Table of defect formation energy, maximum shift of a host atom and outward shift of the neighbours for phosphorus vacancies

We list 14 phosphorus vacancies in the table below. Each row shows the defect formation energy, maximum shift of a host atom and outward shift of the neighbours of one crystal. These values were computed with PBEsol in VASP.

| crystal | crystal structure | defect | defect formation energy (eV) | max. shift of a host atom (Å) | mean outward shift of neighbours (Å) |
|---|---|---|---|---|---|
| Ni2AsP | P-6m2 | P vacancy, cell of 35 atoms | 0.80 | 0.4 | 0.27 |
| GaBP2 | R3m | P vacancy (next to 3 B and 1 Ga), cell of 27 atoms | 3.52 | 0.7 | 0.16 |
| NiMoP2 | P-3m1 | P vacancy, +0.8% biaxial strain in the (0001) plane, cell of 35 atoms | 1.87 | 0.2 | 0.10 |
| Rh2P | antifluorite | P vacancy, cell of 23 atoms | 3.17 | 0.1 | 0.01 |
| GaIn3P4 | P3m1 | P vacancy (site 3 of 8), cell of 47 atoms | 3.12 | 0.5 | -0.03 |
| Au3PS3 | R3c | P vacancy, cell of 27 atoms | 2.46 | 0.5 | -0.07 |
| AlInAsP | Pmm2 | P vacancy, cell of 31 atoms | 3.18 | 0.5 | -0.18 |
| Al6SbAs2P3 | C2 | P vacancy (site 2 of 2), cell of 35 atoms | 3.69 | 0.5 | -0.18 |
| In2PN | R3m | P vacancy, cell of 27 atoms | 0.30 | 0.4 | -0.19 |
| Al2PN | P3m1 | P vacancy, cell of 35 atoms | 1.36 | 0.3 | -0.20 |
| In6AsP5 | C222 | P vacancy (site 2 of 3), cell of 23 atoms | 2.38 | 0.4 | -0.24 |
| Al3Ga2InP6 | Cm | P vacancy (site 1 of 6), cell of 35 atoms | 2.67 | 0.4 | -0.25 |
| In5As2P3 | Imm2 | P vacancy (site 1 of 2), cell of 29 atoms | 2.50 | 0.4 | -0.25 |
| In2AsP | P-4m2 | P vacancy, cell of 31 atoms | 2.55 | 0.3 | -0.26 |

No clear link between the maximum shift of a host atom and the outward shift of the neighbours appears in this table. Of the crystals in the table, 7 contain indium. For these, the outward shift of the neighbours averages -0.20 Å. For the rest, it averages 0.01 Å. No crystal in the table has an outward shift of the neighbours above that of the P vacancy in Ni2AsP, which is 0.27 Å. None has an outward shift of the neighbours below that of the P vacancy in In2AsP, which is -0.26 Å.

These defects are uncharged. Their energies refer to atoms exchanged with the pure elements.